# Elemental crystals: Fermi velocity and density of states near the Fermi level

For 16 elemental crystals, the Fermi velocity and density of states near the Fermi level below were calculated with LDA using VASP 6.6.1. Before these calculations, each structure was relaxed with PBE.

\begin{tabular}{lrrr}
\hline
crystal & structure & mean Fermi velocity (×10⁵ m/s) & DOS within 0.2 eV of the Fermi level (states/eV per atom) \\
\hline
Pd & fcc & 2.8 & 2.265 \\
Sc & hcp & 2.3 & 2.032 \\
Ni & fcc & 2.6 & 1.828 \\
Ta & bcc & 5.9 & 1.371 \\
Fe & bcc & 3.9 & 1.041 \\
Mo & bcc & 7.8 & 0.642 \\
Te & Pm-3m & 15.6 & 0.577 \\
Sn & I4\_1/amd & 12.3 & 0.507 \\
W & bcc & 8.1 & 0.475 \\
In & bcc & 14.4 & 0.471 \\
S & C2/m & 4.6 & 0.395 \\
Si & I4\_1/amd & 12.5 & 0.362 \\
Cu & hcp & 9.6 & 0.332 \\
Cu & fcc & 10.9 & 0.304 \\
Au & fcc & 13.1 & 0.298 \\
Ag & fcc & 13.9 & 0.276 \\
\hline
\end{tabular}

The density of states near the Fermi level is highest for Pd and lowest for Ag, at 2.265 states/eV per atom and 0.276 states/eV per atom. Fermi velocity and density of states near the Fermi level tend to run opposite ways: a higher Fermi velocity mostly means a lower density of states near the Fermi level. Te and Cu (hcp) run against the tendency. Te has the higher Fermi velocity, 15.6 ×10⁵ m/s against 9.6 ×10⁵ m/s, yet the higher density of states near the Fermi level, 0.577 states/eV per atom against 0.332 states/eV per atom.